### Crystals of three elements: band gaps

Calculations with ABINIT at the LDA level furnish the band gaps of the 15 crystals of three elements collected in the following table. The calculations start from structures that had been relaxed with r2SCAN+rVV10. The mean atomic mass depends only on the formula and is therefore not a calculated quantity.

```
crystal         band gap (eV)  mean atomic mass (u)
Ge2OF2 (C2/m)           3.041                    40
AlB2N3 (C2/m)           2.868                    15
AlB2N3 (Cm)             2.659                    15
AlBN2 (Pmma)            2.384                    16
GaBN2 (Pmma)            2.344                    27
GaBN2 (P3m1)            0.962                    27
NiH2O2 (P-3m1)          0.703                    19
SnPBr (P3m1)            0.519                    77
GaBP2 (P-6m2)           0.498                    36
Pb4Se3S (Pmm2)          0.233                   137
GaBSb2 (P-6m2)          0.000                    81
SiPb2C (P-6m2)          0.000                   114
SiSn2C (P-6m2)          0.000                    69
TaSi2C3 (P3m1)          0.000                    46
InBN2 (P3m1)            0.000                    38
```

A mean band gap of 2.637 eV is found for the 3 crystals that contain aluminium, and one of 0.692 eV for the remaining crystals. In most cases, the crystal with the larger band gap of a given pair is the one with the lower mean atomic mass. The tendency does not hold for Ge2OF2 and NiH2O2. Although the band gap of Ge2OF2 is larger (3.041 eV as against 0.703 eV), its mean atomic mass of 40 u is higher than the 19 u of NiH2O2.